Densities of states near the Fermi level across a set of crystals of space group P3m1

The values in this table were calculated, not taken from elsewhere: densities of states near the Fermi level for 12 crystals of space group P3m1, from PBE runs in FLEUR. All structures had been relaxed with PBEsol first, and the calculations here were done on those. I took the mean atomic mass directly from the formula, as it did not come out of the calculations.

| crystal | DOS within 0.2 eV of the Fermi level (states/eV per atom) | mean atomic mass (u) |
|---|---|---|
| GeSn5 | 0.1 | 111 |
| VWCN | 0.2 | 65 |
| SiPbSb2 | 0.2 | 120 |
| AlCu | 0.3 | 45 |
| Hg2BiI | 0.4 | 184 |
| MoSiC2 | 0.4 | 37 |
| TaWMo | 0.5 | 154 |
| ZnCuO2 | 0.7 | 40 |
| Co5Ru3 | 1.0 | 75 |
| FeCo | 1.3 | 57 |
| Mn2Fe3Co | 1.3 | 56 |
| Pt7Rh3 | 1.9 | 167 |

There was no clear trend between the mean atomic mass and the density of states near the Fermi level in this set.